# Fermi velocity and density of crystals that contain tantalum

Below are Fermi velocity and density for 7 crystals that contain tantalum. They come from calculations with RPBE, carried out in SIESTA 5.4.2.

```
crystal,mean Fermi velocity (×10⁵ m/s),density (g/cm³)
TaRhW2 (P4/mmm),3.86,16.39
TaCoIrRu (Pmmm),3.70,15.48
TaC (rock salt),9.54,14.12
TaRhRu2 (P4/mmm),4.42,13.42
TaNbC2 (Imm2),3.07,10.48
TaNbP2 (Imm2),3.54,8.59
ZrTaSi2 (Pmmm),5.72,7.91
```

Across these crystals, the Fermi velocity does not follow the density in any obvious way.